**Calculated birefringence, mean nearest-neighbour distance and electronic permittivity of crystals that contain oxygen**

For 7 crystals that contain oxygen, unnamed-code calculations at the BLYP level give the birefringence, mean nearest-neighbour distance and electronic permittivity shown below.

| crystal | structure | birefringence, extraordinary less ordinary index | mean nearest-neighbour distance (Å) | electronic relative permittivity |
|---|---|---|---|---|
| KTaO3 | cubic perovskite | 0.000 | 2.20 | 5.382 |
| KLiTa2O6 | Fm-3m | 0.000 | 2.18 | 5.254 |
| Hf3SnO8 | P-43m | 0.000 | 2.09 | 5.127 |
| LiTaO3 | cubic perovskite | 0.000 | 2.16 | 5.126 |
| ZrHf3O8 | P-42m | −0.150 | 2.07 | 5.059 |
| LaAgO2 | P6_3/mmc | 0.002 | 2.18 | 4.512 |
| ZrO2 | I4_1/amd | −0.045 | 2.10 | 4.383 |

The mean nearest-neighbour distance is largest for KTaO3, at 2.20 Å, and smallest for ZrHf3O8, at 2.07 Å. A larger mean nearest-neighbour distance tends to go with a higher birefringence. KTaO3 and LaAgO2 break the pattern. The mean nearest-neighbour distance of KTaO3 is larger (2.20 Å against 2.18 Å), but its birefringence is lower (0.000 against 0.002).